For 10 crystals that contain sulfur, we compute the exciton binding energies with HSE06+BSE, using VASP 6.6.1, and collect the results in the table below. For the geometry, we rely on a prior relaxation with r2SCAN. Unlike the other columns, the mean atomic mass is not a calculated result but follows from the formula.

| crystal | binding energy of the lowest direct exciton (eV) | mean atomic mass (u) |
|---|---|---|
| CuCSN (R3m) | 0.32 | 30.41 |
| SiS2 (P3_221) | 0.34 | 30.74 |
| Li2BeSnS4 (I-4) | 0.36 | 33.73 |
| Na2BeSnS4 (I-4) | 0.37 | 37.74 |
| AlPS4 (I-4) | 0.58 | 31.03 |
| AgCSN (R3m) | 0.71 | 41.49 |
| LiTaCu2S4 (P-42m) | 0.79 | 55.40 |
| BaSO4 (Cmcm) | 1.34 | 38.90 |
| Li3TaSe3S (R3m) | 1.65 | 58.84 |
| Na3TaSe3S (R3m) | 2.35 | 64.86 |

At 2.35 eV, the exciton binding energy of Na3TaSe3S is the largest exciton binding energy in the table. The smallest exciton binding energy belongs to CuCSN, with 0.32 eV. The mean atomic mass and the exciton binding energy mostly rise together: a higher mean atomic mass usually comes with a larger exciton binding energy. Compared with AlPS4, Li2BeSnS4 goes against the trend. It has a higher mean atomic mass, 33.73 u instead of 31.03 u, and still its exciton binding energy of 0.36 eV is smaller than the 0.58 eV of AlPS4. The 3 crystals that contain tantalum have a mean exciton binding energy of 1.60 eV, while the others average 0.57 eV.